## Calculated mean nearest-neighbour distance and density of crystals of space group R3m that contain phosphorus

We calculated the mean nearest-neighbour distance and density of 16 crystals of space group R3m that contain phosphorus. The calculations used PET-OMat-S+D3(BJ) and were run in UPET. The calculations do not give the mean atomic mass. It is derived from the formula of each crystal.

| crystal | mean atomic mass (u) | mean nearest-neighbour distance (Å) | density (g/cm³) |
|---|---|---|---|
| AlIn3As3P | 78 | 2.538 | 4.95 |
| GaInAsP | 73 | 2.430 | 4.97 |
| Ga4As3P | 67 | 2.419 | 4.99 |
| AlIn4P5 | 64 | 2.486 | 4.36 |
| AlInAsP | 62 | 2.469 | 4.27 |
| Ga3In2P5 | 59 | 2.392 | 4.42 |
| AlGa3AsP3 | 50 | 2.368 | 4.03 |
| AlGa6P7 | 47 | 2.357 | 3.89 |
| Al2GaInP4 | 45 | 2.375 | 3.50 |
| Al2AsP | 40 | 2.385 | 3.09 |
| Al5As2P3 | 38 | 2.383 | 2.95 |
| Ga3B2P4N | 37 | 1.999 | 4.14 |
| K3Li3AsP | 31 | 2.751 | 1.95 |
| Ca3AsPO8 | 27 | 1.781 | 3.73 |
| B4AsP3 | 26 | 1.956 | 3.67 |
| AlBP2 | 25 | 2.069 | 2.64 |

Ga4As3P has the highest density in the table, 4.99 g/cm³. K3Li3AsP has the lowest, 1.95 g/cm³. In general, a higher density goes with a higher mean atomic mass. An exception to the trend: Ga3B2P4N has a higher density than Al2GaInP4 (4.14 g/cm³ against 3.50 g/cm³), but a lower mean atomic mass (37 u against 45 u). Al2GaInP4 is less dense than Ga3B2P4N, although its atoms are heavier. They take up more room. The volume per atom is 21.466 Å³ for Al2GaInP4 and 14.804 Å³ for Ga3B2P4N.